### Calculated density and band gap of crystals of space group Pmc2_1

This table covers 6 crystals of space group Pmc2_1. For each of them it gives the density and band gap. The values come from r2SCAN calculations run in GPAW.

\begin{tabular}{lrr}
\hline
crystal & density (g/cm³) & band gap (eV) \\
\hline
AlBN2 & 3.39 & 4.77 \\
TiSiC2 & 3.61 & 0.79 \\
HgCdTe2 & 6.68 & 0.39 \\
Pd2SiGe & 8.39 & 0.00 \\
TiWSi2 & 8.34 & 0.00 \\
TaVGe4 & 9.00 & 0.00 \\
\hline
\end{tabular}

The table shows a tendency. A higher density usually comes with a smaller band gap.